Films that contain copper: mean nearest-neighbour distance and surface energy

The table below lists the mean nearest-neighbour distance and surface energy of 15 films that contain copper, calculated with SevenNet-l3i5 in SevenNet.

| crystal | crystal structure | film | mean nearest-neighbour distance (Å) | surface energy (J/m²) |
|---|---|---|---|---|
| CuI(110) | zinc blende | 6.3 Å | 2.571 | 0.058 |
| CuAu3Sn4(100) | C2/m | 10.8 Å | 2.692 | 0.577 |
| CoCuPt2(110) | Pmmm | 8.6 Å | 2.536 | 1.614 |
| Co2NiCu(100) | I4/mmm | 3.4 Å | 2.354 | 1.855 |
| Ti2AlCu(110) | Pmmm | 4.6 Å | 2.619 | 1.302 |
| CrCuF4(100) | Cmmm | 10.1 Å | 1.987 | 0.580 |
| TiCuRu2(110) | P4/mmm | 8.7 Å | 2.544 | 2.289 |
| Co6Cu(11-20) | R-3m | 4.9 Å | 2.345 | 2.511 |
| NiCu6(001) | C2/m | 7.6 Å | 2.470 | 1.580 |
| LaInCu2O4(010) | C2/m | 3.6 Å | 1.897 | 0.526 |
| La2CdCu2(100) | Cmmm | 4.3 Å | 2.724 | 0.668 |
| InCuAu(001) | Cmcm | 6.8 Å | 2.769 | 0.758 |
| Al6Ni5Cu(010) | Cmmm | 6.1 Å | 2.468 | 1.521 |
| CoCu2(001) | I4/mmm | 16.9 Å | 2.470 | 1.298 |
| LaCuTeO(100) | P4/nmm | 10.3 Å | 2.443 | 0.549 |

Within this table, the mean nearest-neighbour distance and the surface energy show no clear relation to each other. The largest mean nearest-neighbour distance in the table belongs to InCuAu(001), at 2.769 Å, while the smallest is that of LaInCu2O4(010), at 1.897 Å.